### Gallium-doped crystals: density of states near the Fermi level and maximum atomic spin moment

The density of states near the Fermi level and maximum atomic spin moment of 9 gallium-doped crystals were computed with PBE in VASP. The table collects the results.

| crystal | crystal structure | defect | DOS within 0.4 eV of the Fermi level (states/eV per atom) | max. spin moment of an atom (μB) |
|---|---|---|---|---|
| BeCo | CsCl type | Ga-doped, cell of 32 atoms | 0.89 | 0.5 |
| MgVAs2 | P6_3/mmc | Ga-doped, cell of 32 atoms | 0.45 | 0.8 |
| LaMn2Si2 | I4/mmm | Ga-doped, cell of 25 atoms | 0.72 | 2.1 |
| Fe3CoNi2 | Pmmm | Ga-doped, cell of 36 atoms | 0.95 | 2.6 |
| AlCo4SiO8 | F-43m | Ga-doped, cell of 28 atoms | 0.47 | 2.7 |
| Fe3Co5Pt2 | P4/mmm | Ga-doped, cell of 40 atoms | 0.89 | 2.7 |
| FeNi3 | I4/mmm | Ga-doped, cell of 32 atoms | 1.01 | 2.8 |
| FePd3 | Cu3Au type | Ga-doped, cell of 32 atoms | 0.99 | 3.3 |
| MnAu2 | I4/mmm | Ga-doped, cell of 27 atoms | 0.33 | 3.9 |

No clear relation between the density of states near the Fermi level and the maximum atomic spin moment is apparent in these data. Of all entries, Ga-doped FeNi3 has the highest density of states near the Fermi level (1.01 states/eV per atom). Ga-doped MnAu2 has the lowest (0.33 states/eV per atom). The 4 crystals that contain iron have a mean density of states near the Fermi level of 0.96 states/eV per atom. The others have a mean of 0.57 states/eV per atom.